Table of volume per atom, Young's modulus and Poisson's ratio for crystals that contain cobalt

For 7 crystals that contain cobalt the volume per atom, Young's modulus and Poisson's ratio were computed with PET-OMat-S, using UPET 0.3.1, and the results are listed below.

```
crystal         structure  volume per atom (Å³)  Young's modulus (GPa)  Poisson's ratio
CoPd2Si6            P-3m1                 15.02                 106.40             0.37
CoPdSiGe             Pmm2                 13.70                 137.63             0.35
Mn4FeCo4Ni4Cu3       I4mm                 11.58                 153.96             0.35
CoCu3                Pmm2                 11.58                 153.42             0.33
Fe4Co5NiRu2        I4/mmm                 11.63                 173.06             0.33
VCo4Si             Pmc2_1                 10.90                 240.69             0.31
MnCoNi2Pd2Pt2        Pmmm                 13.64                 205.26             0.29
```

If you compare Poisson's ratios and Young's moduli, the crystals with the higher Poisson's ratios mostly have the lower Young's moduli. Mn4FeCo4Ni4Cu3 and CoCu3 are a case where the trend breaks. Although Mn4FeCo4Ni4Cu3 has the higher Poisson's ratio, at 0.35 versus 0.33, its Young's modulus is higher, at 153.96 GPa versus 153.42 GPa.